**A table of band gaps for crystals that contain indium**

Below you will find 11 crystals that contain indium. Their band gaps were calculated with r2SCAN+rVV10, and VASP was the program used. One detail to keep in mind is that the crystal structures were relaxed with r2SCAN before these calculations were made. The column with the mean atomic mass is worked out from the formula and is not an output of the calculations.

```
crystal              mean atomic mass (u)  band gap (eV)
VInAg2O5 (P4mm)                     51.28           0.00
InSn3 (I4/mmm)                     117.74           0.00
In3Pb2Se2 (R-3m)                   130.97           0.00
In3Sn (I4/mmm)                     115.79           0.00
GaIn2As3 (Imm2)                     87.35           0.21
AlGa3In2Sb2As4 (Cm)                 84.08           0.24
AlIn3Sb4 (P3m1)                    107.31           0.40
Al2In3Sb5 (Imm2)                   100.72           0.68
YScInN3 (Imm2)                      48.45           1.59
AlGaIn2P4 (Cm)                      56.28           1.65
AlInO3 (R3c)                        37.96           3.07
```

Of the crystals listed, 5 contain aluminium. Their mean band gap is 1.21 eV, while the others have a mean of 0.30 eV. One trend stands out: when the band gap is larger, the mean atomic mass is in most cases lower. Looking closely, AlIn3Sb4 and VInAg2O5 do not fit the pattern. The band gap is 0.40 eV for AlIn3Sb4 and 0.00 eV for VInAg2O5, while the mean atomic mass is 107.31 u for AlIn3Sb4 and 51.28 u for VInAg2O5, so the mean atomic mass of AlIn3Sb4 is higher.

Remember that some of these crystals exist only on paper, and calculations of this kind do not show whether all of them can be made.